Crystals of space group Imm2 that contain platinum: volume per atom and Fermi velocity

This table holds the volume per atom and Fermi velocity of 8 crystals of space group Imm2 that contain platinum. The numbers come from PBEsol calculations run in GPAW 26.7.0. Note the difference: the mean atomic mass is not computed. It is fixed by the formula.

```
crystal  volume per atom (Å³)  mean atomic mass (u)  mean Fermi velocity (×10⁵ m/s)
Cu3Pt                    12.5                 96.43                             6.2
VNiPt                    12.7                101.57                             3.6
AlCuPt                   13.4                 95.20                             9.2
NiPtMo                   13.5                116.57                             4.2
NiPtW                    13.6                145.87                             4.6
PtRu3                    13.7                124.57                             3.9
PtRh3                    14.1                125.95                             3.1
PtIr3                    14.4                192.94                             3.5
```

Compare the mean atomic mass and volume per atom columns. Mostly, where the mean atomic mass is higher, the volume per atom is larger too. Compare Cu3Pt (mean atomic mass 96.43 u, volume per atom 12.5 Å³) with AlCuPt (mean atomic mass 95.20 u, volume per atom 13.4 Å³). Cu3Pt has the higher mean atomic mass, yet the smaller volume per atom.